### Calculated density of states near the Fermi level, work function and mean nearest-neighbour distance of films with (110) faces

This table contains density of states near the Fermi level, work function and mean nearest-neighbour distance of 7 films with (110) faces. The values come from PBEsol calculations run in VASP 6.6.1.

| crystal | crystal structure | film | DOS within 0.2 eV of the Fermi level (states/eV per atom) | work function (eV) | mean nearest-neighbour distance (Å) |
|---|---|---|---|---|---|
| ZrCd2(110) | I4/mmm | 8.8 Å | 0.865 | 3.9 | 2.994 |
| InW(110) | – | 9 Å, In at the surface | 0.819 | 4.0 | 2.708 |
| GaInPt(110) | half-Heusler | 6.5 Å | 0.612 | 4.5 | 2.616 |
| MoAs(110) | I4_1md | 5.9 Å | 0.730 | 4.5 | 2.494 |
| PtIr4(110) | I4/m | 8.6 Å | 1.177 | 5.3 | 2.626 |
| CoNiB2(110) | Amm2 | 6.2 Å | 0.480 | 5.4 | 1.913 |
| AgSe(110) | zinc blende | 10.3 Å | 0.870 | 5.8 | 2.508 |

Work function and mean nearest-neighbour distance tend to move in opposite directions here. Crystals with a larger work function mostly show a smaller mean nearest-neighbour distance. PtIr4(110) and MoAs(110) do not follow this tendency. PtIr4(110) has the larger work function (5.3 eV against 4.5 eV), but its mean nearest-neighbour distance is larger (2.626 Å against 2.494 Å). AgSe(110) has the largest work function, at 5.8 eV. ZrCd2(110) has the smallest, at 3.9 eV.